Calculated bulk modulus, shear modulus, formation energy and mean nearest-neighbour distance of crystals of space group C2

Below are bulk modulus, shear modulus, formation energy and mean nearest-neighbour distance of 11 crystals of space group C2, calculated with SevenNet-l3i5 using SevenNet.

```
crystal      bulk modulus (GPa)  shear modulus (GPa)  formation energy (eV/atom)  mean nearest-neighbour distance (Å)
K6TaNbO16                    31                13.11                      −1.415                                 1.86
AlGa3Ag4Te8                  39                13.03                      −0.314                                 2.70
AlGa3Ag4Se8                  50                15.48                      −0.497                                 2.50
NaLiTaNbO6                   65                21.37                      −2.526                                 2.02
Si5Ge6Sn                     71                33.69                       0.031                                 2.44
TiC2O6                       90                37.16                      −1.600                                 1.43
CdAu10Sn                    112                 9.82                      −0.067                                 2.90
ZrTiSi3Ge                   113                62.76                      −0.510                                 2.63
LaScSi2O7                   132                55.52                      −3.175                                 1.75
Mg2SiSnN4                   141                73.95                      −0.759                                 1.91
Lu2TaNbO8                   153                64.93                      −3.199                                 1.97
```

On the whole, bulk modulus follows shear modulus: where the shear modulus is higher, the bulk modulus tends to be higher. AlGa3Ag4Se8 and CdAu10Sn go against this: AlGa3Ag4Se8 has the higher shear modulus of the two (15.48 GPa against 9.82 GPa), yet its bulk modulus is lower, 50 GPa against 112 GPa.

The mean bulk modulus is 114 GPa among the 4 crystals that contain silicon and 77 GPa among the others. The highest bulk modulus in the table belongs to Lu2TaNbO8, at 153 GPa, and the lowest to K6TaNbO16, at 31 GPa.